### Computed density and effective electron mass for crystals that contain sulfur

All values below are calculated results, not measurements: density and effective electron mass of 10 crystals that contain sulfur, obtained with PBEsol using the unnamed code.

```
crystal             density (g/cm³)  electron mass (mₑ)
Zr2ZnPbS6 (Pmm2)                4.1                 0.7
TaNbS5 (P1)                     4.6                 0.6
Pd3PtTe2Se2S4 (P1)              6.7                 0.5
Th4Se3SO4 (I4mm)                9.5                 0.5
NaGaSnS4 (I-4)                  3.2                 0.4
LiCdAgSiS4 (I-4)                3.8                 0.3
ScAlGa4In2S12 (P1)              3.9                 0.2
Zn3CdS2O2 (Amm2)                4.9                 0.1
Zn2CdHgS4 (R3m)                 5.4                 0.1
In4Te5S (Cm)                    5.5                 0.1
```

Of all entries, Th4Se3SO4 has the highest density, at 9.5 g/cm³. NaGaSnS4 has the lowest, at 3.2 g/cm³. I see no consistent connection between density and effective electron mass in these data.